For 13 crystals that contain vanadium, the maximum atomic spin moment and mean nearest-neighbour distance given here were calculated with vdW-DF-cx, using SIESTA.

| crystal | structure | max. spin moment of an atom (μB) | mean nearest-neighbour distance (Å) |
|---|---|---|---|
| VSnS4 | P2/m | 0.769 | 2.42 |
| NbVMo2S8 | P-6m2 | 0.817 | 2.42 |
| TaVS5 | Amm2 | 0.808 | 2.30 |
| VAlBi | P3_112 | 0.650 | 2.81 |
| VSbCl | P3m1 | 0.982 | 2.52 |
| VAlAs2I2 | Cm | 0.848 | 2.59 |
| VGaAs2I2 | Cm | 0.756 | 2.60 |
| VGe2Sn | P-4m2 | 1.215 | 2.52 |
| ScVBr6 | P-31m | 1.848 | 2.55 |
| ScVI6 | P-31m | 1.978 | 2.79 |
| VInAs2I2 | Cm | 0.922 | 2.64 |
| VMoCl6 | P-31m | 1.719 | 2.38 |
| ScVAs2I2 | Cm | 1.820 | 2.63 |

Of all entries, the mean nearest-neighbour distance is largest for VAlBi and smallest for TaVS5, the values being 2.81 Å and 2.30 Å respectively. No consistent relation between the mean nearest-neighbour distance and the maximum atomic spin moment can be seen in these data.

These results do not indicate whether every crystal listed can be prepared. Some of them have not been made and exist only in calculations.